The following table lists 11 crystals that contain hydrogen together with their effective electron mass and refractive index, values that were obtained from PBEsol calculations carried out in the unnamed code.

| crystal | structure | electron mass (mₑ) | long-wavelength refractive index |
|---|---|---|---|
| Cs2LiGaHF5 | Cm | 1.18 | 1.6 |
| Na2H6SeSO10 | P1 | 0.87 | 1.5 |
| NaH3SeO5 | Cc | 0.66 | 1.6 |
| Ag2H6SeSO10 | P1 | 0.59 | 1.7 |
| Cs2AsPH4O8 | Pm | 0.58 | 1.6 |
| CsAsH2O4 | P2_1/m | 0.52 | 1.6 |
| KH | rock salt | 0.50 | 1.7 |
| Li4HN | I4_1/a | 0.47 | 2.3 |
| CsRb3H4 | Pm-3m | 0.47 | 1.7 |
| Na3LiH8N4 | C2 | 0.47 | 1.6 |
| La2HSeSF | P3m1 | 0.40 | 2.7 |

Within this set, Cs2LiGaHF5 has the largest effective electron mass, at 1.18 mₑ, whereas La2HSeSF has the smallest effective electron mass, at 0.40 mₑ. In most cases, a crystal whose effective electron mass is larger than that of another has the lower refractive index of the two, though some pairs depart from this pattern. An exception can be seen in Ag2H6SeSO10 compared with Na3LiH8N4, since Ag2H6SeSO10 has a larger effective electron mass (0.59 mₑ as opposed to 0.47 mₑ) but a higher refractive index (1.7 as opposed to 1.6).